# Table of electronic permittivity and entropy at 298 K for crystals that contain magnesium

Calculated values only: electronic permittivity and entropy at 298 K of 6 crystals that contain magnesium, obtained with VASP at the PBEsol level.

| crystal | structure | electronic relative permittivity | entropy at 298 K (J/(K·mol of atoms)) |
|---|---|---|---|
| KMgF3 | cubic perovskite | 2.097 | 24.58 |
| RbKMg2F6 | Fm-3m | 2.165 | 24.95 |
| MgZnO2 | P4/mmm | 4.274 | 18.77 |
| MgCdS2 | P3m1 | 5.027 | 31.32 |
| MgZn2S3 | P3m1 | 5.373 | 28.46 |
| MgZnSe2 | P3m1 | 5.978 | 35.27 |

At 5.978, the electronic permittivity of MgZnSe2 is the highest in the set, while KMgF3 sits at the bottom with 2.097. Broadly, where the electronic permittivity is higher, the entropy at 298 K is higher too. Compare MgZnO2 with KMgF3. The electronic permittivity of MgZnO2 is 4.274, that of KMgF3 2.097, and yet the entropy at 298 K of MgZnO2 (18.77 J/(K·mol of atoms)) is lower than that of KMgF3 (24.58 J/(K·mol of atoms)). Splitting the table, the 3 crystals that contain zinc give a mean electronic permittivity of 5.208, and the remaining ones 3.096.